Computed values of volume per atom, band gap and density for crystals of space group P2/m that contain germanium

This table presents the volume per atom, band gap and density of 11 crystals of space group P2/m that contain germanium. The values were computed with r2SCAN using VASP 6.6.1.

```
crystal     volume per atom (Å³)  band gap (eV)  density (g/cm³)
Mg2ZnGe3S6                18.318           0.00              4.0
Mg4GeSnO8                 10.378           3.93              4.8
Ti4Si3Ge                  14.872           0.00              4.9
Zr2SiGeO8                 10.733           1.99              5.3
TiGe3O8                    9.631           1.84              5.7
HfGe4SnO8                 14.428           1.87              5.9
GeSnSb4Se8                26.293           0.00              5.9
Ge3SnO8                   10.019           2.01              6.4
GeSnSb4Te8                30.737           0.00              6.6
HfGe3O8                   10.100           2.25              7.2
ZrHf2GeO8                 11.765           3.22              7.6
```

As a rule, those crystals whose band gap is larger have a volume per atom that is smaller. Not every pair follows the trend. ZrHf2GeO8, whose band gap is larger than that of TiGe3O8 (3.22 eV versus 1.84 eV), has a volume per atom of 11.765 Å³, which is larger than the 9.631 Å³ found for TiGe3O8. For the 7 crystals that contain oxygen, the band gap averages 2.44 eV. The other crystals have a mean value of 0.00 eV.